# Computed mean nearest-neighbour distance and electron affinity of selected films with (110) faces

The following mean nearest-neighbour distance and electron affinity of 11 films with (110) faces come from calculations I ran in the unnamed plane-wave code with r2SCAN.

| crystal | crystal structure | film | mean nearest-neighbour distance (Å) | electron affinity (eV) |
|---|---|---|---|---|
| Ga5Bi3Sb2(110) | – | 11 Å, Sb at the surface | 2.697 | 4.35 |
| BAs(110) | zinc blende | 15.3 Å | 2.049 | 4.75 |
| ThCl4(110) | I4_1/amd | 14.9 Å | 2.701 | 4.46 |
| GaBi(110) | – | 11 Å, Bi at the surface | 2.734 | 4.05 |
| SnSeS(110) | Imma | 8.0 Å | 2.561 | 5.05 |
| ScInN2(110) | P4/mmm | 4.5 Å | 2.193 | 3.58 |
| GeO2(110) | rutile | 12.5 Å | 1.839 | 5.99 |
| InAs(110) | zinc blende | 19.4 Å | 2.633 | 4.41 |
| SrCaTe2(110) | P4/mmm | 19.4 Å | 3.230 | 2.59 |
| ZnMoO4(110) | P2/c | 7.2 Å | 1.804 | 5.44 |
| CdPb4Te5(110) | I4/m | 7.1 Å | 2.944 | 3.35 |

On the whole, the mean nearest-neighbour distance falls as the electron affinity rises, though not for every pair. ThCl4(110) goes against this. Its electron affinity is larger than that of ScInN2(110) (4.46 eV against 3.58 eV), yet its mean nearest-neighbour distance is larger (2.701 Å against 2.193 Å). The electron affinity is largest for GeO2(110) and smallest for SrCaTe2(110).